### Table of films with (010) faces that contain copper with their computed surface energy and mean nearest-neighbour distance

What you see in the table are the surface energy and mean nearest-neighbour distance of 17 films with (010) faces that contain copper, calculated with EAM using LAMMPS 22 Jul 2025.

```
crystal	crystal structure	film	surface energy (J/m²)	mean nearest-neighbour distance (Å)
NiCu5(010)	C2/m	7.5 Å	2.29	2.5195
Al7Cu(010)	Cmmm	5.8 Å	1.08	2.6317
CuAu(010)	C2/m	13.7 Å	1.45	2.6519
Al2Cu(010)	Cmmm	17.4 Å	1.30	2.6177
Co9Cu(010)	Amm2	12.5 Å	2.31	2.4815
TiAl4Cu(010)	Amm2	3.9 Å	1.19	2.7303
AlCu3(010)	P2_1/m	5.4 Å	1.50	2.5087
Al3Cu(010)	R-3m	5.6 Å	1.18	2.5761
Co3NiCu(010)	Imm2	5.3 Å	1.93	2.4846
NiCu2Pt(010)	C2/m	7.9 Å	2.36	2.4969
CoCuAg(010)	P2_1/m	6.7 Å	1.41	2.5131
Al4Cu(010)	Immm	7.7 Å	1.09	2.6048
CoCuAg2(010)	C2/m	5.4 Å	1.30	2.5581
CoCu3Ag(010)	Imm2	7.3 Å	1.51	2.5357
CoCu5Pt(010)	Cm	5.2 Å	2.12	2.4902
NiCu3(010)	C2/m	7.5 Å	2.44	2.4959
Cu3AgPt2(010)	Amm2	3.7 Å	1.95	2.5951
```

Roughly speaking, the crystals with the larger mean nearest-neighbour distance are the ones with the lower surface energy, though there are exceptions. One pair that breaks the pattern is CuAu(010) and Al3Cu(010). The mean nearest-neighbour distance of CuAu(010) is 2.6519 Å and that of Al3Cu(010) is 2.5761 Å, yet the surface energy of CuAu(010), 1.45 J/m², is higher than the 1.18 J/m² of Al3Cu(010).

The 4 crystals that contain nickel have a mean surface energy of 2.25 J/m². For the rest, the mean is 1.49 J/m². NiCu5(010) and CoCuAg(010) have nearly the same mean nearest-neighbour distance, 2.5195 Å and 2.5131 Å, but their surface energy differs clearly: 2.29 J/m² against 1.41 J/m². The surface energy is highest for NiCu3(010) (2.44 J/m²) and lowest for Al7Cu(010) (1.08 J/m²).